# Crystals that contain palladium compared by minimum direct gap, effective electron mass and volume per atom

The table lists minimum direct gap, effective electron mass and volume per atom for 7 crystals that contain palladium. All values were calculated with LDA in SIESTA 5.4.2.

```
crystal      structure  minimum direct gap (eV)  electron mass (mₑ)  volume per atom (Å³)
Cs2PdC2          P-3m1                    1.780                0.42                26.910
Rb2PdC2          P-3m1                    1.608                0.41                24.608
Ti4PdPt3Si4      P-43m                    0.868                0.49                16.276
Ta2PdBr3N3          Cm                    0.805                2.02                17.281
Ti4PdPt3Ge4      P-43m                    0.857                0.52                16.939
Li2PdH4         I4/mmm                    1.955                0.31                 8.691
K2PdC2           P-3m1                    1.469                0.37                22.332
```

There is a tendency here. Crystals with a larger minimum direct gap mostly show a smaller effective electron mass. Take Cs2PdC2 and K2PdC2. Cs2PdC2 has the larger minimum direct gap, 1.780 eV against 1.469 eV. But its effective electron mass is larger, 0.42 mₑ against 0.37 mₑ. Here is a group series: K2PdC2 0.37 mₑ, Rb2PdC2 0.41 mₑ, Cs2PdC2 0.42 mₑ. The effective electron mass increases from each crystal to the next. Compare the two ends. Ta2PdBr3N3 shows the largest effective electron mass, 2.02 mₑ. Li2PdH4 shows the smallest effective electron mass, 0.31 mₑ.